Change in volume per atom and distance to the site's neighbours of point defects in crystals that contain cadmium

So what's in the table: 8 point defects in crystals that contain cadmium, with change in volume per atom and distance to the site's neighbours for each, worked out using MACE-MPA-0 in MACE.

| crystal | crystal structure | defect | change in volume (%) | mean distance to neighbours (Å) |
|---|---|---|---|---|
| Zn7CdS8 | P3m1 | 12.5% P | 0.21 | 2.37 |
| CaCdC2O6 | R-3 | Ag-doped, cell of 40 atoms | 0.06 | 2.41 |
| MgZn2CdO4 | R3m | 6.25% P | 2.59 | 2.36 |
| Zn3CdO4 | Pm | Mg-doped, cell of 32 atoms | −0.09 | 1.98 |
| Cd5S4O | I-4m2 | P-doped, cell of 30 atoms | 0.30 | 2.49 |
| MgCdTe2 | R3m | Zn-doped, −2% biaxial strain in the (0001) plane, cell of 28 atoms | −0.54 | 2.68 |
| MgCdS2 | R3m | Bi-doped, cell of 28 atoms | 3.11 | 2.80 |
| CdSnAs2 | I-42d | Ag-doped, cell of 32 atoms | −0.68 | 2.59 |

Sorting by change in volume per atom doesn't put distance to the site's neighbours in any recognisable order here. Of all the crystals listed, Bi-doped MgCdS2 comes out with the largest distance to the site's neighbours, 2.80 Å, while Mg-doped Zn3CdO4 has the smallest, 1.98 Å. If you split off the 3 crystals that contain zinc, their average distance to the site's neighbours is 2.24 Å, compared with 2.59 Å for the others.